The table below holds 15 crystals with the fluorite structure. Its columns give the lattice parameter a and elastic constant C12. The values come from calculations with SevenNet-0 in SevenNet.

| crystal | a (Å) | C12 (GPa) |
|---|---|---|
| AuSb2 | 6.88 | 68 |
| CaCl2 | 6.75 | 13 |
| SnO2 | 5.15 | 73 |
| IrSi2 | 5.73 | 181 |
| SrCl2 | 7.05 | 20 |
| CoGe2 | 5.67 | 113 |
| TiO2 | 4.82 | 113 |
| CoSi2 | 5.36 | 148 |
| NiGe2 | 5.75 | 87 |
| AuBi2 | 7.07 | 58 |
| HfO2 | 5.07 | 117 |
| ZrO2 | 5.15 | 116 |
| CoRh2 | 5.63 | 125 |
| BaF2 | 6.27 | 45 |
| GeSn2 | 6.97 | 37 |

The range of the elastic constant C12 runs from 13 GPa for CaCl2 to 181 GPa for IrSi2. A larger lattice parameter a usually means a lower elastic constant C12 in this table. The link is a tendency, not an exact one. IrSi2 and TiO2 do not fit the tendency. IrSi2 has a larger lattice parameter a (5.73 Å, against 4.82 Å for TiO2). Its elastic constant C12 is higher all the same (181 GPa, against 113 GPa).